# Change in volume per atom and distance to the site's neighbours for a set of point defects in crystals that contain aluminium

For 11 point defects in crystals that contain aluminium, the table gives the change in volume per atom and distance to the site's neighbours as calculated with MACE-MPA-0+D3(BJ) in MACE.

```
crystal     crystal structure                                                               defect  change in volume (%)  mean distance to neighbours (Å)
Al2GaInSb4              P-4m2                                                             12.5% Ge                  -2.1                            2.561
AlGaInP3                 P3m1                                           Sn-doped, cell of 24 atoms                  -0.4                            2.525
AlGaIn4N6                P3m1                                            O-doped, cell of 36 atoms                  -0.1                            2.155
Sc2AlN3                  Immm  Ti-doped, −1.5% biaxial strain in the (001) plane, cell of 30 atoms                   0.5                            2.108
InAlN2                   P3m1                                            C-doped, cell of 36 atoms                   0.6                            2.048
Al2SeS                    R3m                                            P-doped, cell of 32 atoms                   0.7                            2.323
Al2PBrCl2                P2/m                                           Ti-doped, cell of 24 atoms                   0.8                            2.386
AlGa2In3P6               P3m1                                           Hg-doped, cell of 36 atoms                   1.1                            2.572
NbAlO4                   Pnc2                                           Co-doped, cell of 24 atoms                   1.7                            2.025
AlP                  wurtzite                                                             12.5% Sn                   2.1                            2.507
AlN                  wurtzite                                            S-doped, cell of 48 atoms                   3.4                            2.229
```

The distance to the site's neighbours ranges from 2.025 Å for Co-doped NbAlO4 to 2.572 Å for Hg-doped AlGa2In3P6. In this table, the distance to the site's neighbours and the change in volume per atom show no clear relation. Averaged over the 4 crystals that contain phosphorus, the distance to the site's neighbours is 2.498 Å. Averaged over the others, it is 2.207 Å.